The electron affinity and ionisation energy of 6 films with (100) faces are given in the table below. None of these values is measured: each was calculated with BEEF-vdW in VASP. Prior to the calculations reported here, each structure was relaxed with HSE06.

```
crystal          crystal structure    film  electron affinity (eV)  ionisation energy (eV)
Zn4CdTe4Se(100)               Imm2   8.6 Å                   3.916                     5.6
Zn2GeSnAs4(100)                I-4  14.4 Å                   4.727                     5.2
Ba2HfSe4(100)               I4/mmm  12.8 Å                   3.881                     4.7
LaBiTeO2(100)                 I4mm   4.0 Å                   3.092                     4.6
LaZnPO(100)                 P4/nmm   8.0 Å                   2.812                     4.1
Sr3SiO(100)                   Pnma  14.1 Å                   2.144                     2.2
```

On the whole, crystals with a larger electron affinity also have a higher ionisation energy, although the pattern is not perfect. Zn2GeSnAs4(100) and Zn4CdTe4Se(100) are a case where the tendency fails, since Zn2GeSnAs4(100) has the larger electron affinity (4.727 eV compared with 3.916 eV) but an ionisation energy that is lower (5.2 eV compared with 5.6 eV). The 3 crystals that contain oxygen have a mean electron affinity of 2.683 eV, whereas the others have a mean of 4.175 eV. Looking at the electron affinity, the two ends of the range are Zn2GeSnAs4(100) at 4.727 eV and Sr3SiO(100) at 2.144 eV.